Computed ionisation energy, electron affinity and band gap of selected films with (001) faces

The data set contains 10 films with (001) faces. For each, the ionisation energy, electron affinity and band gap were calculated with PBE, using GPAW. Before the present calculations, each structure was relaxed with r2SCAN.

```
crystal      crystal structure    film  ionisation energy (eV)  electron affinity (eV)  band gap (eV)
MgF2(001)                 Pa-3   9.9 Å                    8.18                   2.457            5.7
SiGeO4(001)                 C2  19.0 Å                    8.05                   4.879            3.2
ZnS(001)              P4_2/mnm  15.2 Å                    6.04                   3.644            2.4
CsI3(001)                 Pnma  15.1 Å                    5.95                   4.020            1.9
MgSe(001)            rock salt   5.4 Å                    5.71                   3.332            2.4
AuTeI(001)              P2_1/c  14.3 Å                    5.61                   4.770            0.8
MgS(001)             rock salt   7.8 Å                    5.56                   2.760            2.8
InAs(001)                 Pa-3   3.7 Å                    5.31                   3.587            1.7
Ag4WO4(001)             I4/mmm   9.7 Å                    5.23                   3.820            1.4
InCl(001)                 Cmcm  13.4 Å                    5.01                   3.254            1.8
```

The band gap ranges from 0.8 eV for AuTeI(001) to 5.7 eV for MgF2(001). As a tendency, the ionisation energy is higher for crystals whose band gap is larger.

One case that departs from this is MgS(001), whose band gap of 2.8 eV exceeds the 1.9 eV of CsI3(001), while its ionisation energy of 5.56 eV is lower than the 5.95 eV of CsI3(001). The mean band gap is 3.6 eV for the 3 crystals that contain magnesium and 1.9 eV for the rest of the table.